Table of work function and mean nearest-neighbour distance for films with (100) faces

For 15 films with (100) faces, the work function and mean nearest-neighbour distance were calculated with PBEsol, using the unnamed code, and are collected in the table below.

| crystal | crystal structure | film | work function (eV) | mean nearest-neighbour distance (Å) |
|---|---|---|---|---|
| Ni2CuAg2(100) | – | 8 Å, Cu at the surface | 4.869 | 2.4859 |
| Zn3Ru(100) | I4/mmm | 7.4 Å | 4.418 | 2.5429 |
| WGe2(100) | I4/mmm | 14.9 Å | 4.830 | 2.6473 |
| TaNb4Ru5(100) | C2/m | 13.2 Å | 4.039 | 2.5841 |
| Ge2Sn3Sb5(100) | – | 15 Å, Ge at the surface | 4.468 | 2.9207 |
| Sr2AlO4(100) | I4/mmm | 9.4 Å | 4.917 | 2.0666 |
| Ni2SiGe(100) | P2_1 | 13.7 Å | 4.651 | 2.3361 |
| NiBiP(100) | Pca2_1 | 12.0 Å | 4.209 | 2.3614 |
| CoRh(100) | C2/m | 12.5 Å | 5.179 | 2.4932 |
| Nb4CN2(100) | I-4m2 | 10.9 Å | 3.487 | 2.1192 |
| TaPd8(100) | I4/mmm | 4.1 Å | 4.801 | 2.6419 |
| La2Co2SiAs(100) | – | 8 Å, As at the surface | 2.832 | 2.4472 |
| BaAgAuGe2(100) | – | 9 Å, Au at the surface | 3.859 | 2.7411 |
| Nb7Ru(100) | I4/mmm | 4.6 Å | 4.444 | 2.6282 |
| HfPtGe2(100) | Pmn2_1 | 5.7 Å | 4.446 | 2.5920 |

The mean nearest-neighbour distance ranges from 2.0666 Å for Sr2AlO4(100) to 2.9207 Å for Ge2Sn3Sb5(100). In this table, the work function and the mean nearest-neighbour distance show no clear relation to each other. Compare WGe2(100) and Sr2AlO4(100). With a work function of 4.830 eV and 4.917 eV, they are almost alike in this respect, yet the mean nearest-neighbour distance is 2.6473 Å for WGe2(100) and 2.0666 Å for Sr2AlO4(100).